Computed values: change in volume per atom and distance to the site's neighbours of indium-doped crystals

The table covers 10 indium-doped crystals. Its columns give the change in volume per atom and distance to the site's neighbours, computed with r2SCAN in the unnamed plane-wave code.

| crystal | crystal structure | defect | change in volume (%) | mean distance to neighbours (Å) |
|---|---|---|---|---|
| AlBiO3 | R3c | In-doped, cell of 40 atoms | 4.297 | 2.11 |
| MgZnGe2O6 | R3 | In-doped, cell of 40 atoms | 3.191 | 2.10 |
| Mg5Zn2O7 | C2/m | In-doped, cell of 42 atoms | 3.175 | 2.21 |
| W4Si7Ge | Amm2 | In-doped, cell of 36 atoms | 1.863 | 2.71 |
| AgGaS2 | I-42d | In-doped, cell of 32 atoms | 1.709 | 2.46 |
| Ga2HgS4 | I-4 | In-doped, cell of 35 atoms | 1.455 | 2.57 |
| CdGeAs2 | I-42d | In-doped, cell of 32 atoms | 1.421 | 2.61 |
| Al | hcp | In-doped, cell of 48 atoms | 1.315 | 2.90 |
| RhSn2 | I4/mcm | In-doped, cell of 24 atoms | -0.100 | 3.23 |
| Li2MgBi | P4/mmm | In-doped, cell of 32 atoms | -0.462 | 3.09 |

Crystals with a larger distance to the site's neighbours tend to have a smaller change in volume per atom. The rule is not strict. Compare In-doped W4Si7Ge and In-doped Ga2HgS4. In-doped W4Si7Ge has the larger distance to the site's neighbours, 2.71 Å against 2.57 Å. But its change in volume per atom, 1.863 %, is larger than the 1.455 % of In-doped Ga2HgS4. Of all the crystals here, In-doped RhSn2 has the largest distance to the site's neighbours: 3.23 Å. At the other end sits In-doped MgZnGe2O6, with 2.10 Å.